# Crystals of four elements, calculated density, mean nearest-neighbour distance and formation energy

This table holds calculated density, mean nearest-neighbour distance and formation energy for 14 crystals of four elements. The calculations used PBEsol and were run in GPAW. Mean atomic mass comes from the chemical formula, not from the calculations.

| crystal | structure | density (g/cm³) | mean nearest-neighbour distance (Å) | mean atomic mass (u) | formation energy (eV/atom) |
|---|---|---|---|---|---|
| YSc5InN7 | Cm | 5.30 | 2.226 | 37.6 | -1.6901 |
| K2LiInCl6 | P4/mmm | 2.60 | 2.627 | 41.3 | -1.6129 |
| CsMg4AsN2 | P4/mmm | 3.48 | 2.398 | 41.6 | -0.4274 |
| Co4NiCuS8 | F-43m | 5.11 | 2.192 | 43.9 | -0.5627 |
| LiYTeO | P3m1 | 4.79 | 2.171 | 59.9 | -1.8587 |
| Sr2LaBiO6 | P4/mmm | 6.08 | 2.335 | 61.9 | -2.1514 |
| Zn4TeSeS2 | P3m1 | 5.02 | 2.383 | 66.5 | -0.6286 |
| Al3NiRhIr | P4mm | 9.37 | 2.540 | 72.5 | -0.8705 |
| Nb4BTe2C | P-3m1 | 8.40 | 2.402 | 81.2 | -0.5175 |
| Ta3V3GaGe | R3 | 11.50 | 2.533 | 104.8 | -0.1898 |
| ZrW3Si2Ge2 | Pmm2 | 11.13 | 2.586 | 105.5 | -0.0991 |
| Rb2NaSbI6 | P4/mmm | 4.00 | 3.138 | 107.7 | -1.1201 |
| Zn4AuPd2Pt | Pmmm | 12.68 | 2.651 | 108.3 | -0.4857 |
| TaCoRhRu | Pmmm | 13.66 | 2.658 | 111.0 | -0.3340 |

Crystals with a higher mean atomic mass mostly have a larger mean nearest-neighbour distance as well. The tendency does not hold for Zn4TeSeS2 and K2LiInCl6. Here Zn4TeSeS2 has the higher mean atomic mass, 66.5 u against 41.3 u, but a smaller mean nearest-neighbour distance, 2.383 Å against 2.627 Å. Rb2NaSbI6 has the largest mean nearest-neighbour distance in the table, at 3.138 Å. LiYTeO has the smallest, at 2.171 Å.